Calculations with PBEsol, performed in the unnamed code, provide the band gap and volume per atom of 6 crystals that contain germanium, which are shown in the table. The mean atomic mass needs no calculation, since it is determined by the formula of each crystal.

| crystal | band gap (eV) | mean atomic mass (u) | volume per atom (Å³) |
|---|---|---|---|
| In2Ge2O7 (C2/m) | 1.99 | 44 | 13.01 |
| GeS2 (P4_2/nmc) | 1.01 | 46 | 23.07 |
| Ni3Ge (Cu3Au type) | 0.00 | 62 | 10.95 |
| NiGe (Cmcm) | 0.00 | 66 | 12.85 |
| GeSe (GeS type) | 0.11 | 76 | 20.83 |
| Ge2Sn (antifluorite) | 0.00 | 88 | 24.80 |

In general, the band gap is smaller where the mean atomic mass is higher, with some exceptions. Not every pair follows this rule. With 76 u against 62 u, GeSe has a higher mean atomic mass than Ni3Ge, but its band gap is larger: 0.11 eV compared with 0.00 eV.